**Table of density of states near the Fermi level, volume per atom and Fermi velocity, crystals of two elements**

The table lists density of states near the Fermi level, volume per atom and Fermi velocity for 15 crystals of two elements, calculated with r2SCAN in VASP.

\begin{tabular}{lrrrr}
\hline
crystal & structure & DOS within 0.2 eV of the Fermi level (states/eV per atom) & volume per atom (Å³) & mean Fermi velocity (×10⁵ m/s) \\
\hline
PdSi & CsCl type & 0.31 & 14.003 & 9.599 \\
SrAu2 & P6/mmm & 0.30 & 25.474 & 8.483 \\
Al3Ru & R-3m & 0.41 & 15.035 & 8.272 \\
WN & rock salt & 0.65 & 10.236 & 8.204 \\
ScSe & rock salt & 0.61 & 20.439 & 6.625 \\
Li3Sb & P4/mmm & 0.46 & 18.606 & 5.357 \\
AlRu & NiAs type & 0.60 & 13.862 & 5.036 \\
RuN & zinc blende & 0.55 & 11.700 & 4.948 \\
TiGa & P4/mmm & 0.62 & 15.496 & 4.714 \\
NiH & rock salt & 0.38 & 6.236 & 4.414 \\
FeSi2 & fluorite & 0.84 & 12.714 & 4.331 \\
NiRu2 & Immm & 0.93 & 12.608 & 3.942 \\
ThCo2 & I4/mmm & 0.91 & 17.198 & 3.410 \\
Y2Si & R-3m & 0.86 & 30.166 & 2.775 \\
AuF & rock salt & 0.83 & 15.417 & 2.398 \\
\hline
\end{tabular}

Volume per atom is largest for Y2Si, at 30.166 Å³, and smallest for NiH, at 6.236 Å³. No clear link between volume per atom and density of states near the Fermi level appears in these data. With volume per atom of 14.003 Å³ and 13.862 Å³, PdSi and AlRu are near twins in that respect. In density of states near the Fermi level they differ: 0.31 states/eV per atom and 0.60 states/eV per atom.